Table of minimum optical phonon frequency and Young's modulus for crystals of space group P-4m2

Below are the minimum optical phonon frequency and Young's modulus of 18 crystals of space group P-4m2. All values come from PBEsol calculations run in VASP.

```json
[
  {"crystal": "CuAgI2", "min. optical phonon at Γ (cm⁻¹)": 38.28, "Young's modulus (GPa)": 28.4},
  {"crystal": "Hg2TeS", "min. optical phonon at Γ (cm⁻¹)": 19.28, "Young's modulus (GPa)": 32.6},
  {"crystal": "Cd2TeSe", "min. optical phonon at Γ (cm⁻¹)": 37.48, "Young's modulus (GPa)": 39.5},
  {"crystal": "Na3Ag3I2O2", "min. optical phonon at Γ (cm⁻¹)": 46.72, "Young's modulus (GPa)": 42.7},
  {"crystal": "Mg2SeS", "min. optical phonon at Γ (cm⁻¹)": 96.65, "Young's modulus (GPa)": 44.8},
  {"crystal": "ZnCd3S4", "min. optical phonon at Γ (cm⁻¹)": 44.10, "Young's modulus (GPa)": 55.1},
  {"crystal": "Al3InSb2As2", "min. optical phonon at Γ (cm⁻¹)": 53.48, "Young's modulus (GPa)": 77.5},
  {"crystal": "Al2Ga2Sb3P", "min. optical phonon at Γ (cm⁻¹)": 50.63, "Young's modulus (GPa)": 82.0},
  {"crystal": "SiGeSn2", "min. optical phonon at Γ (cm⁻¹)": 57.99, "Young's modulus (GPa)": 85.1},
  {"crystal": "Al3CuAs2Se2", "min. optical phonon at Γ (cm⁻¹)": 58.62, "Young's modulus (GPa)": 86.6},
  {"crystal": "Al3CuP2Se2", "min. optical phonon at Γ (cm⁻¹)": 57.55, "Young's modulus (GPa)": 92.6},
  {"crystal": "In2PN", "min. optical phonon at Γ (cm⁻¹)": 85.26, "Young's modulus (GPa)": 94.3},
  {"crystal": "NaHfCuN2", "min. optical phonon at Γ (cm⁻¹)": 77.08, "Young's modulus (GPa)": 100.3},
  {"crystal": "Al3InP4", "min. optical phonon at Γ (cm⁻¹)": 75.96, "Young's modulus (GPa)": 106.8},
  {"crystal": "InBAs2", "min. optical phonon at Γ (cm⁻¹)": 69.05, "Young's modulus (GPa)": 111.3},
  {"crystal": "AlGa3P4", "min. optical phonon at Γ (cm⁻¹)": 83.93, "Young's modulus (GPa)": 127.9},
  {"crystal": "TiSi3C4", "min. optical phonon at Γ (cm⁻¹)": 175.33, "Young's modulus (GPa)": 246.0},
  {"crystal": "Nb2Co2SiGe", "min. optical phonon at Γ (cm⁻¹)": 149.53, "Young's modulus (GPa)": 280.7}
]
```

On the whole, the Young's modulus goes up with the minimum optical phonon frequency: where the minimum optical phonon frequency is higher, the Young's modulus is mostly higher too. One exception is Mg2SeS compared with Al3CuP2Se2: Mg2SeS has the higher minimum optical phonon frequency of the two (96.65 cm⁻¹ against 57.55 cm⁻¹), yet its Young's modulus is lower (44.8 GPa against 92.6 GPa). Looking at the Young's modulus, Nb2Co2SiGe comes out on top with 280.7 GPa, and CuAgI2 comes last with 28.4 GPa.